For 8 crystals of space group R3m, the density, band gap and volume per atom were calculated with LDA, using ABINIT. The table collects the results. The mean atomic mass is not a calculated result. It follows directly from the formula.

| crystal | density (g/cm³) | mean atomic mass (u) | band gap (eV) | volume per atom (Å³) |
|---|---|---|---|---|
| GeTe | 6.483 | 100 | 0.380 | 25.6 |
| ZnCdSe2 | 5.746 | 84 | 0.582 | 24.3 |
| Al2SbP | 3.584 | 52 | 0.438 | 23.9 |
| WS2 | 8.021 | 83 | 0.864 | 17.1 |
| Al2CuAg | 6.469 | 56 | 0.000 | 14.5 |
| NaNbO3 | 4.519 | 33 | 2.240 | 12.0 |
| ScAlN2 | 3.470 | 25 | 2.674 | 12.0 |
| MgZnO2 | 4.439 | 30 | 1.792 | 11.4 |

The highest density belongs to WS2 (8.021 g/cm³), the lowest density to ScAlN2 (3.470 g/cm³). There is a tendency for the density to be higher in crystals whose mean atomic mass is higher. The tendency does not hold for GeTe and WS2. The mean atomic mass of GeTe is higher (100 u against 83 u), but its density is lower (6.483 g/cm³ against 8.021 g/cm³). Although GeTe has the heavier atoms, it is the less dense of the two. Its atoms take up more room, 25.6 Å³ against 17.1 Å³ for WS2, and that is the reason. For ZnCdSe2 and WS2, the mean atomic masses almost match at 84 u and 83 u, yet the densities are clearly apart, 5.746 g/cm³ against 8.021 g/cm³.